We calculated the formation energy, c-axis Drude plasma energy and Poisson's ratio of 15 crystals of space group P4/mmm with PBEsol. The calculations were run in VASP, and the results are collected in the table below.

| crystal | formation energy (eV/atom) | c-axis Drude plasma energy (eV) | Poisson's ratio |
|---|---|---|---|
| ZrHfC2 | −0.98 | 3.25 | 0.2058 |
| Y2Sc2O | −1.21 | 3.64 | 0.2416 |
| Nb2CN | −0.94 | 8.49 | 0.2569 |
| NbPtRu2 | −0.41 | 5.51 | 0.2582 |
| Al3Cu2Ru | −0.42 | 4.32 | 0.2675 |
| NaBi | −0.31 | 3.22 | 0.2745 |
| TaRhRu2 | −0.33 | 7.08 | 0.2849 |
| TaCo2Ru | −0.23 | 5.69 | 0.2871 |
| NiRu | 0.16 | 7.12 | 0.3001 |
| TaW2Mo | −0.08 | 7.07 | 0.3059 |
| Ti3Ru2W | −0.49 | 5.05 | 0.3082 |
| FeNiPt2 | −0.19 | 5.78 | 0.3088 |
| InNi2Cu | −0.09 | 5.48 | 0.3118 |
| InNi2Au | −0.14 | 4.22 | 0.3260 |
| ZrVGe2 | −0.26 | 3.35 | 0.3723 |

Of the crystals listed, ZrVGe2 has the highest Poisson's ratio, at 0.3723, and ZrHfC2 has the lowest Poisson's ratio, at 0.2058. The formation energy and the Poisson's ratio tend to go together here. Where the formation energy is higher, the Poisson's ratio is mostly higher as well. NiRu and ZrVGe2 show an exception. The formation energy is higher for NiRu (0.16 eV/atom, against −0.26 eV/atom for ZrVGe2), yet the Poisson's ratio of NiRu is lower: 0.3001 against 0.3723.